The table below covers 11 crystals of space group Pmmm that contain selenium. For each one it gives the lattice parameter a and lattice parameter b as I computed them with LDA in CP2K 2026.2.

```
crystal        a (Å)   b (Å)
Ge4TeSeS2     3.9015  5.5277
Cd4TeSeS2     3.9394  5.6190
Cd4TeSe2S     3.9386  5.6789
Cd2Ge2Te3Se   4.1203  5.8733
Mg2Cd2Te3Se   4.1012  5.8946
Cd2Hg2Te3Se   4.1558  5.8976
Sn4TeSe2S     4.1854  5.9742
Sn3PbTeSe2S   4.2024  5.9910
Sn2Pb2TeSe2S  4.2247  6.0285
SnPb3TeSe2S   4.2412  6.0429
Pb4TeSe2S     4.2568  6.0817
```

Of all the entries, Pb4TeSe2S comes out with the largest lattice parameter a (4.2568 Å), while the smallest lattice parameter a belongs to Ge4TeSeS2 (3.9015 Å). Crystals with a larger lattice parameter a mostly have a larger lattice parameter b as well, though not in every case. I'd point to Cd4TeSeS2 and Cd4TeSe2S as one exception. The lattice parameter a is 3.9394 Å for Cd4TeSeS2 and 3.9386 Å for Cd4TeSe2S, while the lattice parameter b is 5.6190 Å for Cd4TeSeS2 and 5.6789 Å for Cd4TeSe2S, so the lattice parameter b of Cd4TeSeS2 is smaller despite its larger lattice parameter a.